Debye temperature, density and elastic constant C33 calculated for crystals that contain nitrogen

The table below gives Debye temperature, density and elastic constant C33 for 8 crystals that contain nitrogen. All values were obtained from PBEsol calculations carried out in the unnamed plane-wave code.

\begin{tabular}{lrrr}
\hline
crystal & elastic Debye temperature (K) & density (g/cm³) & C33 (GPa) \\
\hline
HfNb2WN4 (P-6m2) & 591 & 11.9 & 611.2 \\
Zr2HfCN2 (I4/mmm) & 641 & 9.3 & 564.8 \\
ZrNbN2 (P4/nmm) & 644 & 7.9 & 637.5 \\
TiMoN2 (P312) & 851 & 7.4 & 804.6 \\
SiGe4SnN8 (R3m) & 765 & 6.4 & 495.9 \\
Ti3NbN4 (P4/mmm) & 842 & 6.3 & 683.5 \\
Ti4CN3 (P4/mmm) & 967 & 5.4 & 627.7 \\
Ti4AlSiN2 (P-6m2) & 732 & 4.6 & 327.3 \\
\hline
\end{tabular}

As a rule, though not without exceptions, the crystals with the higher Debye temperatures show the lower densities. Compared with Ti4AlSiN2, TiMoN2 has a higher Debye temperature (851 K versus 732 K) but a density that is higher (7.4 g/cm³ versus 4.6 g/cm³), contrary to the general tendency.

It should be kept in mind that these calculations do not establish whether every crystal listed can be made. Some exist only on paper.